### Calculated Poisson's ratio and minimum optical phonon frequency of crystals of space group P2/m

The 7 crystals of space group P2/m considered here were each calculated with MACE-MPA-0+D3(BJ), using MACE, and their Poisson's ratio and minimum optical phonon frequency are collected in the table.

\begin{tabular}{lrr}
\hline
crystal & Poisson's ratio & min. optical phonon at Γ (cm⁻¹) \\
\hline
AgSbH4O4 & 0.347 & -162.7 \\
HfPtSe4 & 0.317 & -57.3 \\
ZrHf2SnS8 & 0.268 & 25.7 \\
InAgI2Br2 & 0.301 & 31.6 \\
MgZnBr4 & 0.270 & 65.4 \\
BaSrP4O12 & 0.270 & 83.9 \\
Mg4GeSnO8 & 0.242 & 121.7 \\
\hline
\end{tabular}

For most pairs of crystals in the table, the one with the higher minimum optical phonon frequency has the lower Poisson's ratio. One departure from the trend concerns MgZnBr4 and ZrHf2SnS8. With 65.4 cm⁻¹ against 25.7 cm⁻¹, MgZnBr4 has the higher minimum optical phonon frequency, but its Poisson's ratio (0.270) is higher than that of ZrHf2SnS8 (0.268). With a minimum optical phonon frequency of 121.7 cm⁻¹, Mg4GeSnO8 stands at the top of the set. AgSbH4O4 stands at the bottom, with −162.7 cm⁻¹. The phonon frequencies are tabulated with imaginary values given as negative numbers. Any such value means that the structure, in this form, is not stable.